Below are volume per atom, minimum optical phonon frequency and maximum zone-centre phonon frequency without LO shift of 16 crystals that contain potassium. All values were calculated with MACE-MPA-0 in MACE.

| crystal | structure | volume per atom (Å³) | min. optical phonon at Γ (cm⁻¹) | max. phonon at Γ, no LO shift (cm⁻¹) |
|---|---|---|---|---|
| KCu2AuO2 | Imm2 | 19.2 | -66.00 | 650.45 |
| KZr2BiSe6 | P4/mmm | 28.7 | -75.73 | 228.94 |
| KI | NiAs type | 47.0 | 42.28 | 129.11 |
| K2MgSiO4 | F-43m | 17.2 | -161.82 | 947.13 |
| K2NbAuO4 | P-6m2 | 17.7 | -159.33 | 800.70 |
| KCaNbPbO6 | F-43m | 14.3 | -202.97 | 787.61 |
| K6BiSbO8 | P2 | 17.8 | -29.87 | 567.28 |
| KLaTiBiO6 | F-43m | 14.1 | -245.76 | 744.83 |
| KInO2 | R-3m | 17.5 | -115.76 | 477.12 |
| KLaNbRuO6 | F-43m | 12.9 | -165.11 | 728.47 |
| KYHf2O6 | Fm-3m | 13.8 | -288.93 | 861.23 |
| K3SbO4 | P-43n | 21.7 | -39.14 | 705.91 |
| K2MgSnO4 | F-43m | 22.3 | -168.40 | 814.26 |
| K2NbBr3Cl3 | R3m | 32.1 | -27.97 | 284.16 |
| KZr2BiO6 | P4/mmm | 14.6 | -174.31 | 769.65 |
| K2LaNdO4 | I-4m2 | 18.0 | -115.00 | 399.45 |

A larger volume per atom generally goes with a higher minimum optical phonon frequency here, though not in every case. Compare K2MgSnO4 and K6BiSbO8. K2MgSnO4 has a larger volume per atom (22.3 Å³ vs 17.8 Å³), but its minimum optical phonon frequency is lower: -168.40 cm⁻¹ vs -29.87 cm⁻¹. For the 13 crystals that contain oxygen, mean volume per atom is 17.0 Å³. For all others it is 35.9 Å³.

Where the table lists a negative frequency, the mode is imaginary, and the structure is not stable in this form.